Results for crystals that contain sulfur: density and minimum direct gap

The density and minimum direct gap of 6 crystals that contain sulfur were obtained from PBE+D3(BJ)+U calculations performed with VASP and are collected in the table.

| crystal | density (g/cm³) | minimum direct gap (eV) |
|---|---|---|
| ZnHgS2 (R3m) | 6.2 | 0.5 |
| Cd4Se3S (P-43m) | 5.4 | 0.7 |
| RbMg2AsS (I-4m2) | 2.7 | 1.0 |
| Zn4Se3S (P-43m) | 5.1 | 1.8 |
| MgZn2CdS4 (P3m1) | 3.9 | 1.9 |
| Mg4Se3S (P-43m) | 3.1 | 2.8 |

The minimum direct gap ranges from 0.5 eV for ZnHgS2 to 2.8 eV for Mg4Se3S. The density and the minimum direct gap are found to change in opposite directions in most cases. A departure from this tendency is seen for MgZn2CdS4 and RbMg2AsS. Although the density of MgZn2CdS4 (3.9 g/cm³) is higher than that of RbMg2AsS (2.7 g/cm³), its minimum direct gap is larger, at 1.9 eV against 1.0 eV.